### Calculated minimum direct gap, effective electron mass and mean nearest-neighbour distance of crystals of three elements

Calculated values of minimum direct gap, effective electron mass and mean nearest-neighbour distance follow for 12 crystals of three elements. Method: PBEsol. Program: VASP.

```
crystal           minimum direct gap (eV)  electron mass (mₑ)  mean nearest-neighbour distance (Å)
Cs3AlO3 (P2_1/c)                      2.5                0.41                                 2.24
KHgTe (C2/m)                          0.5                0.17                                 3.04
TaNO (P2_1/c)                         2.1                0.79                                 2.02
YIn3N4 (C2/m)                         0.6                0.11                                 2.32
YGaN2 (I4_1/amd)                      1.5                0.41                                 2.04
ZnIn2O4 (Pnma)                        0.8                0.22                                 2.00
ScAl2N3 (Cmc2_1)                      2.8                0.84                                 1.92
Mg3AsP (Cmme)                         0.6                0.29                                 2.60
HfSiO4 (Fmmm)                         4.4                0.77                                 1.72
Cu3AgCl4 (P-43m)                      0.4                0.19                                 2.33
Na2BeO2 (I4/mmm)                      2.5                0.43                                 1.80
Na2SeO3 (P321)                        4.3                1.16                                 1.95
```

As a rule, though with exceptions, a crystal with a larger effective electron mass here also has a larger minimum direct gap. ScAl2N3 goes against this. Its effective electron mass is larger than that of HfSiO4 (0.84 mₑ against 0.77 mₑ), yet its minimum direct gap is smaller (2.8 eV against 4.4 eV). The 6 crystals that contain oxygen have a mean effective electron mass of 0.63 mₑ. The others average 0.33 mₑ. The effective electron mass ranges from 0.11 mₑ for YIn3N4 to 1.16 mₑ for Na2SeO3.